This table lists the refractive index and band gap of 8 crystals of three elements, which I calculated with PBE in VASP.

```
crystal   structure  long-wavelength refractive index  band gap (eV)
Cs4BaBr6       R-3c                              1.63           4.28
Cs4PbBr6       R-3c                              1.72           3.91
GeSnF4       C222_1                              1.73           3.62
LuAlO3         R-3c                              2.02           5.06
Ca2PbO4        Pbam                              2.18           1.47
Hf3TiO8       I-42m                              2.32           3.35
CuScO2         P3m1                              2.49           1.27
Al4As3P        Pmm2                              3.03           1.34
```

- The refractive index ranges from 1.63 for Cs4BaBr6 up to 3.03 for Al4As3P.
- The refractive index and the band gap tend to run against each other: where the refractive index is higher, the band gap is mostly smaller.
- Against this tendency, the band gap of LuAlO3 (5.06 eV) is larger than that of Cs4PbBr6 (3.91 eV), although LuAlO3 has a higher refractive index (2.02 against 1.72).